# Minimum direct gaps of crystals that contain zinc

The values of minimum direct gaps shown here for 13 crystals that contain zinc were obtained from calculations with r2SCAN, run in VASP. The geometries of the crystals come from an earlier relaxation with PBE. The mean atomic mass depends only on the formula of a crystal and is therefore not part of the calculated results.

| crystal | minimum direct gap (eV) | mean atomic mass (u) |
|---|---|---|
| K2ZrZnO4 (F-43m) | 2.7 | 37.3 |
| ZnS (wurtzite) | 2.6 | 48.7 |
| MgZn4S5 (R3m) | 2.7 | 44.6 |
| Mg2ZnCdO4 (P4/mmm) | 2.7 | 36.3 |
| ZnTe (P6_422) | 0.8 | 96.5 |
| MgZn2Cd2Te5 (R3m) | 1.3 | 101.8 |
| Zn2SeS (P-4m2) | 2.0 | 60.4 |
| ZnAs (Pbca) | 1.0 | 70.2 |
| ZnSe (zinc blende) | 1.7 | 72.2 |
| ZnGeSn2O4 (Cm) | 2.1 | 54.9 |
| ZnO (rock salt) | 2.6 | 40.7 |
| InGaZnO4 (R3m) | 1.6 | 44.8 |
| MgZn7O8 (Pm) | 1.4 | 38.1 |

Although the mean atomic mass of MgZn4S5 (44.6 u) is close to that of InGaZnO4 (44.8 u), the two differ noticeably in minimum direct gap, with 2.7 eV against 1.6 eV. Crystals with a higher mean atomic mass tend to have a smaller minimum direct gap, though not in every case. A departure from this pattern is seen for ZnS and MgZn7O8. Their mean atomic masses are 48.7 u and 38.1 u, so ZnS has the higher mean atomic mass, but the minimum direct gaps are 2.6 eV and 1.4 eV, so the minimum direct gap of ZnS is larger. Averaged over the 3 crystals that contain sulfur, the minimum direct gap is 2.4 eV, while the remaining crystals average 1.8 eV.